Listed here are 9 crystals that contain tin together with their mean nearest-neighbour distance, bulk modulus and minimum optical phonon frequency, each obtained from a MACE-MPA-0 calculation in MACE.

```
crystal	structure	mean nearest-neighbour distance (Å)	bulk modulus (GPa)	min. optical phonon at Γ (cm⁻¹)
SiGe3Sn4N8	P1	1.897	38	62
SiGeSn2O8	P2/m	1.900	204	126
Ir3SnO8	Immm	2.003	219	106
ZrSnO4	Cmmm	2.105	183	116
Ge7Sn5	C2	2.618	39	21
Si3Sn5	P-43m	2.646	59	52
Ta3Nb3Sn2	Pmm2	2.729	158	62
ZnAu2SnTe4	I-42m	2.740	40	24
InAuSn	I4/mmm	2.889	55	21
```

The largest mean nearest-neighbour distance in the set belongs to InAuSn (2.889 Å), and the smallest belongs to SiGe3Sn4N8 (1.897 Å). Sorting the table by minimum optical phonon frequency shows the mean nearest-neighbour distance changing in the opposite direction in most cases, if not in all. Among the crystals that break the pattern are ZrSnO4 and SiGe3Sn4N8, where a higher minimum optical phonon frequency for ZrSnO4 (116 cm⁻¹ against 62 cm⁻¹) goes with a larger mean nearest-neighbour distance (2.105 Å against 1.897 Å).